This table holds calculated values of surface energy and ionisation energy for 10 films with (010) faces that contain nitrogen. The calculations used PBEsol and were run in Quantum ESPRESSO.

```
crystal          crystal structure    film  surface energy (J/m²)  ionisation energy (eV)
SiGeN2O(010)                    Cc  11.3 Å                    1.9                    6.64
ZnSiN2(010)                 Pna2_1   6.2 Å                    2.1                    6.12
ZnGeN2(010)                 Pna2_1  12.8 Å                    1.8                    6.05
KCSN(010)                     Pbcm   9.9 Å                    0.2                    5.97
GaAlN2(010)                     Cm   6.3 Å                    2.1                    5.95
Ga3AlN4(010)                    Cm   4.7 Å                    2.1                    5.59
AlGaB2N4(010)                   Cm   4.2 Å                    1.6                    5.47
Al2In3As4N(010)                R3m   6.0 Å                    0.6                    5.04
Sc2AlN3(010)                  C2/c  13.9 Å                    2.7                    3.96
Y2Sc3N5(010)                  Immm   9.3 Å                    1.2                    3.34
```

Knowing the surface energy of a crystal here says little about its ionisation energy. The surface energy is highest for Sc2AlN3(010) at 2.7 J/m² and lowest for KCSN(010) at 0.2 J/m².